Calculated estimated Vickers hardness, lattice parameter c and lattice parameter b: crystals of space group P1

Calculated estimated Vickers hardness, lattice parameter c and lattice parameter b are given here for 9 crystals of space group P1. The method is PBEsol, and the program is the unnamed code.

| crystal | estimated Vickers hardness (GPa) | c (Å) | b (Å) |
|---|---|---|---|
| Al3GaIn2N6 | 13.9 | 5.65 | 5.64 |
| Ga3In2AsN4 | 9.7 | 5.98 | 5.93 |
| Si8GeSn | 8.3 | 6.81 | 6.80 |
| Al2Ga4As3P3 | 6.9 | 6.81 | 6.80 |
| Al3Ga3As4P2 | 6.6 | 6.85 | 6.85 |
| AlGa4InAs3P3 | 6.4 | 6.89 | 6.88 |
| Ga4In2As3P3 | 6.1 | 6.97 | 6.96 |
| GaIn5As2P4 | 4.9 | 7.19 | 7.19 |
| Al2In4SbAs4P | 4.4 | 7.29 | 7.28 |

The estimated Vickers hardness and the lattice parameter c tend to move in opposite directions in this table. Crystals that contain phosphorus number 6. Their estimated Vickers hardness averages 5.9 GPa. The rest average 10.6 GPa. At 13.9 GPa, Al3GaIn2N6 has the highest estimated Vickers hardness in the table. At the other end stands Al2In4SbAs4P, with 4.4 GPa.